Below are 7 crystals of space group P-1 that contain antimony with their lattice parameter b and lattice parameter a, each calculated in MACE using MACE-MPA-0.

| crystal | b (Å) | a (Å) |
|---|---|---|
| ReSb4 | 7.1551 | 6.3707 |
| Li4Sc2BiSbS8 | 7.5811 | 6.5606 |
| Sb4S5O5 | 5.2349 | 5.2307 |
| BiSbAs2O10 | 5.7360 | 5.5104 |
| BiSbP2O10 | 5.5777 | 5.3538 |
| Sr5Sb3O12 | 5.9931 | 5.8911 |
| Fe2SbAsS2 | 5.8807 | 5.7686 |

The largest lattice parameter b belongs to Li4Sc2BiSbS8 (7.5811 Å), the smallest to Sb4S5O5 (5.2349 Å). Ranked by lattice parameter a or by lattice parameter b, the crystals line up identically. Of the crystals listed, 4 contain oxygen. Their mean lattice parameter b is 5.6354 Å, that of the others 6.8723 Å.